For 8 sheets that contain selenium, minimum direct gap, ionisation energy and electron affinity as calculated with LDA using PySCF. Geometries come from a relaxation with PBE.

```json
[
  {"crystal": "Ge4Te3Se", "minimum direct gap (eV)": 0.9, "ionisation energy (eV)": 4.62, "electron affinity (eV)": 3.8},
  {"crystal": "Sn4Te3Se", "minimum direct gap (eV)": 0.7, "ionisation energy (eV)": 4.58, "electron affinity (eV)": 3.8},
  {"crystal": "Pt2SnSe6", "minimum direct gap (eV)": 1.3, "ionisation energy (eV)": 5.57, "electron affinity (eV)": 4.5},
  {"crystal": "PtSnSe4", "minimum direct gap (eV)": 1.2, "ionisation energy (eV)": 5.62, "electron affinity (eV)": 4.7},
  {"crystal": "InBi3Te3Se3", "minimum direct gap (eV)": 0.9, "ionisation energy (eV)": 5.84, "electron affinity (eV)": 5.2},
  {"crystal": "Bi3SbTe3Se3", "minimum direct gap (eV)": 0.8, "ionisation energy (eV)": 5.65, "electron affinity (eV)": 5.2},
  {"crystal": "GaBi3Te3Se3", "minimum direct gap (eV)": 0.7, "ionisation energy (eV)": 5.71, "electron affinity (eV)": 5.2},
  {"crystal": "GeSnSe4", "minimum direct gap (eV)": 0.4, "ionisation energy (eV)": 6.12, "electron affinity (eV)": 5.9}
]
```

Averaged over the 3 crystals that contain bismuth, electron affinity is 5.2 eV. The remaining crystals average 4.5 eV. Ionisation energy and electron affinity tend to rise together in this table.